Calculated maximum shift of a host atom and defect formation energy for point defects in crystals that contain selenium

We ran MACE-MPA-0+D3(BJ) calculations in MACE 0.3.16 on 10 point defects in crystals that contain selenium, and what you see in the table are the resulting maximum shift of a host atom and defect formation energy.

| crystal | crystal structure | defect | max. shift of a host atom (Å) | defect formation energy (eV) |
|---|---|---|---|---|
| ZrHf3Se3S5 | Cm | Se vacancy (site 3 of 3), cell of 23 atoms | 0.164 | 3.036 |
| GaInTeSe | R3m | Te-on-In antisite, +1% biaxial strain in the (0001) plane, cell of 28 atoms | 0.277 | 1.793 |
| Sn2Se3S | P3m1 | Se-on-Sn antisite (next to 6 Se), cell of 24 atoms | 0.065 | 1.572 |
| Sb4Te5Se | Cm | Te vacancy (site 1 of 5), cell of 29 atoms | 0.192 | 1.230 |
| InCuSe2 | I-42d | Cu-on-In antisite, cell of 32 atoms | 0.206 | 1.054 |
| ZrHfSeS3 | P3m1 | Se-on-S antisite (site 3 of 3), cell of 24 atoms | 0.038 | 0.455 |
| Mg3Cd3SeS5 | P3m1 | Se-on-S antisite (site 2 of 5), cell of 36 atoms | 0.102 | 0.362 |
| ZrHf2SeS5 | P3m1 | Zr-on-Hf antisite (next to 6 S), cell of 36 atoms | 0.023 | 0.181 |
| WMo3Se2S6 | P-6m2 | W-on-Mo antisite (site 1 of 2), cell of 36 atoms | 0.033 | 0.122 |
| MgZnSe2 | R-3m | Mg-on-Zn antisite, cell of 28 atoms | 0.033 | −1.792 |

Among these crystals, the Se vacancy in ZrHf3Se3S5 has the highest defect formation energy, 3.036 eV, while the Mg-on-Zn antisite in MgZnSe2 has the lowest, −1.792 eV. There's a tendency here. Where the defect formation energy is higher, the maximum shift of a host atom is usually larger as well. Against the trend, the Se vacancy in ZrHf3Se3S5 has a higher defect formation energy than the Cu-on-In antisite in InCuSe2, 3.036 eV against 1.054 eV, and a maximum shift of a host atom that is smaller, 0.164 Å against 0.206 Å. These are neutral defects. Their energies are given for exchanging atoms with the pure elements.